Here we have 14 crystals of the Cu3Au type, and for each one the table lists the Poisson's ratio, mean nearest-neighbour distance, elastic constant C11 and transverse speed of sound, all calculated with PBEsol in VASP.

| crystal | Poisson's ratio | mean nearest-neighbour distance (Å) | C11 (GPa) | transverse speed of sound (km/s) |
|---|---|---|---|---|
| Co3Rh | 0.291 | 2.52 | 303.81 | 3.303 |
| Mn3Pt | 0.229 | 2.54 | 471.61 | 3.878 |
| Cu3Au | 0.352 | 2.63 | 212.58 | 2.111 |
| Fe3Sn | 0.322 | 2.65 | 220.45 | 2.767 |
| NiMo3 | 0.352 | 2.71 | 314.20 | 2.904 |
| TaZn3 | 0.267 | 2.74 | 225.41 | 2.752 |
| NbZn3 | 0.257 | 2.74 | 218.67 | 3.143 |
| ZrPd3 | 0.302 | 2.81 | 291.42 | 2.875 |
| LuPt3 | 0.303 | 2.84 | 303.49 | 2.225 |
| Pt3Pb | 0.384 | 2.88 | 255.23 | 1.626 |
| LuGa3 | 0.260 | 2.93 | 137.20 | 2.235 |
| Au3Pb | 0.475 | 3.03 | 120.41 | 0.573 |
| Sc3In | 0.271 | 3.16 | 101.28 | 2.772 |
| LuTl3 | 0.365 | 3.28 | 71.81 | 1.133 |

Nothing in the table has an elastic constant C11 above that of Mn3Pt, 471.61 GPa, or below that of LuTl3, 71.81 GPa. Broadly, crystals with a larger mean nearest-neighbour distance have a lower elastic constant C11, though not every pair follows this. Not every pair fits. With 2.84 Å, LuPt3 has a larger mean nearest-neighbour distance than Cu3Au (2.63 Å), and still its elastic constant C11 of 303.49 GPa is higher than that of Cu3Au, 212.58 GPa. Here's one grouping: 3 crystals that contain platinum, with a mean elastic constant C11 of 343.44 GPa, and the others, with a mean of 201.57 GPa.